### Computed values of longitudinal speed of sound, volume per atom and shear modulus for crystals of space group P4/mmm

The following table contains longitudinal speed of sound, volume per atom and shear modulus for 10 crystals of space group P4/mmm. The values were calculated with GPAW at the PBEsol level.

| crystal | longitudinal speed of sound (km/s) | volume per atom (Å³) | shear modulus (GPa) |
|---|---|---|---|
| ZrTiN2 | 8.9 | 10.665 | 178.69 |
| TaVC2 | 7.7 | 10.050 | 227.38 |
| SrCrO2 | 6.2 | 13.264 | 67.33 |
| TaPbNO2 | 5.8 | 13.249 | 112.58 |
| TaAl2Cu | 5.7 | 14.617 | 93.31 |
| TaAlCo2 | 5.7 | 12.544 | 100.19 |
| NiW | 5.3 | 12.967 | 116.90 |
| NaLiCl2 | 5.1 | 19.331 | 18.73 |
| PbSnS2 | 4.0 | 24.654 | 32.42 |
| Ag3Au | 3.7 | 16.787 | 34.42 |

Where the shear modulus is higher, the volume per atom is, as a rule, smaller. Against this trend, the volume per atom of TaPbNO2 (13.249 Å³) is larger than that of TaAlCo2 (12.544 Å³), even though the shear modulus of TaPbNO2 (112.58 GPa) is higher than that of TaAlCo2 (100.19 GPa). The largest volume per atom in the table is found for PbSnS2 (24.654 Å³), the smallest for TaVC2 (10.050 Å³).